# Comparison of transverse speed of sound, minimum optical phonon frequency and lattice parameter c across crystals of space group P2_1

Listed below are the transverse speed of sound, minimum optical phonon frequency and lattice parameter c of 9 crystals of space group P2_1. None of the values is taken from experiment: each was calculated with PBEsol, with VASP used for the runs.

| crystal | transverse speed of sound (km/s) | min. optical phonon at Γ (cm⁻¹) | c (Å) |
|---|---|---|---|
| TiNbNO3 | 4.5 | 147.6 | 5.1056 |
| NiRuSi2 | 3.7 | 143.9 | 4.5603 |
| Ru2SiGe | 3.3 | 135.6 | 4.7700 |
| ScTaO4 | 3.7 | 122.4 | 5.2022 |
| FePdAs2Se2 | 3.3 | 115.5 | 5.8601 |
| YNbO4 | 3.7 | 115.4 | 5.3334 |
| Co2SbAsSe2 | 3.4 | 110.8 | 5.8172 |
| AlNO4 | 3.0 | 66.2 | 4.5034 |
| HfSnS4 | 2.3 | 58.5 | 6.7560 |

The highest transverse speed of sound in the table is found for TiNbNO3, at 4.5 km/s, and the lowest transverse speed of sound for HfSnS4, at 2.3 km/s. As a rule, though not without exceptions, the minimum optical phonon frequency is higher for those crystals whose transverse speed of sound is higher. Exceptions do occur. For YNbO4, a transverse speed of sound of 3.7 km/s is found together with a minimum optical phonon frequency of 115.4 cm⁻¹, and for Ru2SiGe, a transverse speed of sound of 3.3 km/s together with a minimum optical phonon frequency of 135.6 cm⁻¹. Thus YNbO4 has the higher transverse speed of sound, but its minimum optical phonon frequency is lower. The 4 crystals that contain oxygen have a mean transverse speed of sound of 3.7 km/s, whereas the mean for the others is 3.2 km/s.

These calculations say nothing about whether each crystal can be made. Some of the crystals considered exist only on paper.